Below are 16 crystals that contain oxygen with their mean nearest-neighbour distance, density and formation energy, calculated with SevenNet-l3i5+D3(BJ) using SevenNet. No calculation was needed for the mean atomic mass. It is fixed by each formula.

| crystal | structure | mean nearest-neighbour distance (Å) | density (g/cm³) | formation energy (eV/atom) | mean atomic mass (u) |
|---|---|---|---|---|---|
| Ba2ZrHfO6 | I4/m | 2.2647 | 7.144 | −3.40 | 64.04 |
| Sr2HfTiO6 | Pmm2 | 2.1011 | 6.289 | −3.33 | 49.76 |
| ScAlO3 | R3m | 1.9146 | 3.819 | −3.33 | 23.99 |
| Sr2ScNbO6 | I4/mmm | 2.1677 | 5.032 | −3.14 | 40.91 |
| SrHf2PbO6 | Pmm2 | 2.1625 | 8.767 | −3.04 | 74.78 |
| BaSr2Nb2O8 | R3m | 2.0125 | 4.823 | −2.86 | 48.18 |
| MgSc2SnO6 | Imm2 | 2.0245 | 4.543 | −2.73 | 32.89 |
| Al2GaInO6 | R3 | 1.9145 | 5.655 | −2.40 | 33.45 |
| ScAgO2 | R-3m | 2.0934 | 5.541 | −2.32 | 46.21 |
| ScZnInO4 | R3m | 2.0403 | 5.343 | −2.23 | 41.31 |
| ScGaIn2O6 | P-6m2 | 2.0456 | 5.896 | −2.17 | 44.03 |
| BaSrSn2O4 | P2_1 | 2.2214 | 5.855 | −2.09 | 65.80 |
| AlGaIn2O6 | P-3m1 | 1.9726 | 6.135 | −2.07 | 42.23 |
| SnSiO4 | F-43m | 1.6666 | 2.580 | −1.97 | 35.13 |
| ScGaCu2O4 | C2/m | 1.8921 | 5.354 | −1.85 | 38.22 |
| Cs3TaO8 | I-42m | 1.9237 | 5.063 | −1.50 | 58.97 |

As a rule, a larger mean nearest-neighbour distance comes with a higher mean atomic mass here, with some exceptions. The tendency does not hold for Sr2ScNbO6 and Cs3TaO8. With 2.1677 Å, Sr2ScNbO6 has a larger mean nearest-neighbour distance than Cs3TaO8 (1.9237 Å), while its mean atomic mass, 40.91 u, is lower than that of Cs3TaO8 (58.97 u). The mean nearest-neighbour distance of Sr2ScNbO6 (2.1677 Å) is close to that of SrHf2PbO6 (2.1625 Å). Their mean atomic mass, however, differs clearly, at 40.91 u against 74.78 u. Ba2ZrHfO6 has the largest mean nearest-neighbour distance in the table, at 2.2647 Å. SnSiO4 has the smallest mean nearest-neighbour distance, at 1.6666 Å.